Table contents: density, formation energy and mean nearest-neighbour distance of 11 crystals of four elements, from PBE calculations performed with VASP. The mean atomic mass is not a calculated quantity. It follows directly from the chemical formula.

```
crystal,density (g/cm³),formation energy (eV/atom),mean nearest-neighbour distance (Å),mean atomic mass (u)
Si7Ge2Sn3C2 (Cm),4.2,0.32,2.1915,51.6
Li4GaIn3Se8 (R3m),4.2,-0.81,2.4893,67.1
Cs2CdPbBr6 (P4/mmm),4.5,-1.36,3.0852,106.5
Y2Sc4AlN7 (R3m),4.8,-1.67,2.2747,34.5
SrPbS2O8 (Pmc2_1),4.9,-1.84,1.6688,40.6
AlGeAsSe (P4/mmm),5.2,-0.20,2.7132,63.4
GaIn2BiSb2 (Cm),5.9,-0.08,2.7788,125.3
La3YAl4O12 (Im-3m),6.2,-3.28,2.0492,40.3
Nb4BPS2 (P-3m1),6.6,-0.83,2.4350,59.7
MgNi2AgGe2 (Pmn2_1),7.1,-0.22,2.5141,65.8
PdRuSiGe (P4mm),8.9,-0.32,2.5701,77.1
```

In most cases the mean nearest-neighbour distance is larger where the mean atomic mass is higher. For Li4GaIn3Se8 and AlGeAsSe the trend does not hold: Li4GaIn3Se8 has the higher mean atomic mass (67.1 u, 63.4 u for AlGeAsSe), and its mean nearest-neighbour distance of 2.4893 Å is smaller than the 2.7132 Å of AlGeAsSe. The mean nearest-neighbour distance ranges from 1.6688 Å for SrPbS2O8 to 3.0852 Å for Cs2CdPbBr6.